# Calculated volume per atom and density of states near the Fermi level of crystals of space group R3m that contain nitrogen

Below are 8 crystals of space group R3m that contain nitrogen with their volume per atom and density of states near the Fermi level, calculated with PBE using Quantum ESPRESSO 7.5.

| crystal | volume per atom (Å³) | DOS within 0.2 eV of the Fermi level (states/eV per atom) |
|---|---|---|
| HfTi3MoN5 | 10.130 | 0.47 |
| ZrVCN | 10.686 | 0.46 |
| Ge3N2 | 14.112 | 0.25 |
| AlInSbN | 22.167 | 0.24 |
| In2PN | 21.054 | 0.12 |
| In4AsP2N | 24.419 | 0.09 |
| GaB4PN4 | 8.208 | 0.04 |
| AlB4PN4 | 8.023 | 0.03 |

Of all entries, HfTi3MoN5 has the highest density of states near the Fermi level (0.47 states/eV per atom) and AlB4PN4 the lowest density of states near the Fermi level (0.03 states/eV per atom). In this set, the volume per atom and the density of states near the Fermi level seem to vary independently of each other. The mean density of states near the Fermi level is 0.07 states/eV per atom among the 4 crystals that contain phosphorus and 0.35 states/eV per atom among the others.